Crystals that contain gallium: minimum direct gaps

The table lists the minimum direct gaps of 15 crystals that contain gallium, which we calculate with WC in FLEUR. The crystal structures stem from an earlier PBE relaxation. The formula alone fixes the mean atomic mass, so the calculations do not affect it.

```json
[
  {"crystal": "ScGa2InO6", "structure": "Cm", "mean atomic mass (u)": 40, "minimum direct gap (eV)": 1.8},
  {"crystal": "YGaN2", "structure": "P3m1", "mean atomic mass (u)": 47, "minimum direct gap (eV)": 1.0},
  {"crystal": "AlGaCu2O4", "structure": "P-3m1", "mean atomic mass (u)": 36, "minimum direct gap (eV)": 1.9},
  {"crystal": "AlGaInP3", "structure": "P3m1", "mean atomic mass (u)": 51, "minimum direct gap (eV)": 0.9},
  {"crystal": "GaIn2P3", "structure": "P3m1", "mean atomic mass (u)": 65, "minimum direct gap (eV)": 0.3},
  {"crystal": "SrGaSnH", "structure": "P3m1", "mean atomic mass (u)": 69, "minimum direct gap (eV)": 0.3},
  {"crystal": "Ga6As5P", "structure": "Cm", "mean atomic mass (u)": 69, "minimum direct gap (eV)": 0.3},
  {"crystal": "AlGaO3", "structure": "R3c", "mean atomic mass (u)": 29, "minimum direct gap (eV)": 3.7},
  {"crystal": "La2AlGaO6", "structure": "R-3", "mean atomic mass (u)": 47, "minimum direct gap (eV)": 4.3},
  {"crystal": "Ga2AsP", "structure": "P3m1", "mean atomic mass (u)": 61, "minimum direct gap (eV)": 0.6},
  {"crystal": "AlGa2InO6", "structure": "P-3m1", "mean atomic mass (u)": 38, "minimum direct gap (eV)": 2.0},
  {"crystal": "Ga2TlP3", "structure": "I-4m2", "mean atomic mass (u)": 73, "minimum direct gap (eV)": 0.2},
  {"crystal": "Al2Ga4Sb3P3", "structure": "P-4m2", "mean atomic mass (u)": 66, "minimum direct gap (eV)": 0.2},
  {"crystal": "NbGaPb2O6", "structure": "P4/mmm", "mean atomic mass (u)": 67, "minimum direct gap (eV)": 1.3},
  {"crystal": "Ga4AsP3", "structure": "P3m1", "mean atomic mass (u)": 56, "minimum direct gap (eV)": 0.8}
]
```

Splitting the table, we find a mean minimum direct gap of 2.5 eV for the 6 crystals that contain oxygen and of 0.5 eV for all others. Crystals with a larger minimum direct gap mostly have a lower mean atomic mass. La2AlGaO6 and AlGaCu2O4 run against this tendency: La2AlGaO6 has the larger minimum direct gap of the two (4.3 eV against 1.9 eV), yet its mean atomic mass, 47 u, is higher than that of AlGaCu2O4, 36 u.